## Table of change in volume per atom and distance to the site's neighbours for point defects in crystals that contain selenium

This table covers 14 point defects in crystals that contain selenium. For each of them it gives the change in volume per atom and distance to the site's neighbours. The values come from PET-OMat-S calculations run in UPET 0.3.1.

```
crystal     crystal structure                                                              defect  change in volume (%)  mean distance to neighbours (Å)
GeSnSe4                   I-4                                          Fe-doped, cell of 30 atoms                -2.747                            2.357
ZnCdSeS                   R3m                                                             14.3% P                 0.217                            2.396
Zn2SeS                 P6_3mc                                          Ga-doped, cell of 32 atoms                 0.503                            2.439
AlGaAg2Se4                I-4                                          Zn-doped, cell of 32 atoms                 0.015                            2.470
InCuSe2                 I-42d                                          Ti-doped, cell of 32 atoms                -1.115                            2.479
Sn2SeS3                  Imm2                                                              25% Al                -4.917                            2.480
InAg2BSe4                 I-4                                          Ti-doped, cell of 32 atoms                -1.387                            2.484
PdSe2                    Pa-3                                          Ni-doped, cell of 24 atoms                -2.211                            2.492
FeSe                NiAs type                                                            6.25% As                -0.720                            2.523
ZnSe                 wurtzite  Sb-doped, +2% biaxial strain in the (0001) plane, cell of 36 atoms                 0.873                            2.565
Zn6Te3SeS2               P31m                                          Ga-doped, cell of 36 atoms                 1.001                            2.644
TiZnCdSe4                 I-4   Sb-doped, −3% biaxial strain in the (001) plane, cell of 35 atoms                 0.928                            2.764
BaTiH2Se2                Pmm2                                          Bi-doped, cell of 24 atoms                 3.061                            2.883
Bi2SeO2                I4/mmm                                           C-doped, cell of 25 atoms                 4.334                            3.653
```

The distance to the site's neighbours and the change in volume per atom tend to rise together. This holds for most, though not necessarily all, entries. Compare Ni-doped PdSe2 with ZnCdSeS with 14.3% P. Ni-doped PdSe2 has the larger distance to the site's neighbours of the two, 2.492 Å against 2.396 Å. Its change in volume per atom is still smaller, -2.211 % against 0.217 %. This pair is an exception. Ti-doped InCuSe2 and Sn2SeS3 with 25% Al have nearly the same distance to the site's neighbours, 2.479 Å and 2.480 Å. Their changes in volume per atom differ clearly, -1.115 % against -4.917 %.